Below are the Debye temperature and phonon-limited resistivity at 300 K of 7 crystals that contain rhodium. The values come from PBEsol calculations done in the unnamed plane-wave code, not from measurement.

```
crystal	structure	elastic Debye temperature (K)	resistivity from phonons at 300 K (μΩ cm)
Cu6RhIr	P-6m2	269.2	20.2
Al2RhIr	P3m1	347.3	15.2
Pt2RhIr	P3m1	323.8	13.1
NiRhRu2	P3m1	480.3	12.0
PtRhMo2	Pmm2	470.8	10.5
Al3PtRhRu	P4mm	444.6	9.0
AlRh7	Fm-3m	506.6	7.9
```

Of all entries, AlRh7 has the highest Debye temperature (506.6 K), while Cu6RhIr has the lowest (269.2 K). In most cases, the crystal with the higher phonon-limited resistivity at 300 K has the lower Debye temperature. Against the tendency, the Debye temperature of NiRhRu2 is higher than that of Al3PtRhRu (480.3 K against 444.6 K), even though NiRhRu2 has the higher phonon-limited resistivity at 300 K (12.0 μΩ cm against 9.0 μΩ cm). If we take only the 3 crystals that contain iridium, the mean Debye temperature is 313.4 K, compared with 475.6 K for the remaining ones.